### Table: static permittivity, electronic permittivity and density of crystals of space group R3m

Calculated values of static permittivity, electronic permittivity and density for 6 crystals of space group R3m are given below. All runs used PBE in VASP 6.6.1.

| crystal | static relative permittivity | electronic relative permittivity | density (g/cm³) |
|---|---|---|---|
| Na3LiBr3Cl | 4.27 | 2.3 | 2.3 |
| MgSiN2 | 9.56 | 4.8 | 3.0 |
| BaTiO3 | 31.47 | 5.5 | 5.7 |
| SrSnO2 | 17.36 | 5.8 | 5.1 |
| BaTi2PbO6 | 104.65 | 6.4 | 6.7 |
| HfSiC2 | 16.70 | 11.9 | 7.2 |

- The density ranged from 2.3 g/cm³ for Na3LiBr3Cl up to 7.2 g/cm³ for HfSiC2.
- The table showed a tendency for the density to be higher in crystals whose electronic permittivity was higher.
- One case ran the other way: SrSnO2, with the higher electronic permittivity (5.8 against 5.5 for BaTiO3), had a density of 5.1 g/cm³, lower than the 5.7 g/cm³ of BaTiO3.
- The 3 crystals that contain oxygen had a mean density of 5.8 g/cm³. The others had a mean of 4.2 g/cm³.